The Poisson's ratio, elastic constant C13 and volume per atom of crystals of space group P4/mmm that contain nitrogen

Below are calculated Poisson's ratio, elastic constant C13 and volume per atom for 18 crystals of space group P4/mmm that contain nitrogen. The calculations used r2SCAN and ran in the unnamed code.

```
crystal    Poisson's ratio  C13 (GPa)  volume per atom (Å³)
Gd4BiSbN4             0.31       33.8                21.651
MgZr2IN3              0.29       34.1                15.507
HfV3N4                0.27      146.0                 9.558
Zr2TiNbN4             0.26      137.1                11.155
Ti3NbN4               0.25      129.3                 9.832
Zr2HfTiN4             0.24      113.6                11.399
YInN2                 0.23      103.6                13.758
YGaN2                 0.23      105.0                12.597
Li5MoAs2N             0.22       30.9                13.511
Y2Sc5GaN8             0.21      119.3                12.067
Ti4CN3                0.21      130.9                 9.631
GaAlN2                0.20      186.2                 8.834
ScAl2GaN4             0.20      171.1                 9.444
HfTiCN                0.20      112.2                10.981
ScTiN2                0.20      121.5                10.333
YScN2                 0.19       95.1                13.131
Sc3AlN4               0.19      127.0                10.720
Sc2AlN3               0.19      131.3                10.488
```

At the top for volume per atom stands Gd4BiSbN4, with 21.651 Å³. At the bottom stands GaAlN2, with 8.834 Å³. The elastic constant C13 and the volume per atom tend to move in opposite directions. Where the elastic constant C13 is higher, the volume per atom is usually smaller. Zr2TiNbN4 and ScTiN2 go against the trend. The elastic constant C13 is 137.1 GPa for Zr2TiNbN4 and 121.5 GPa for ScTiN2. But the volume per atom is 11.155 Å³ for Zr2TiNbN4 and 10.333 Å³ for ScTiN2, so it is larger for Zr2TiNbN4.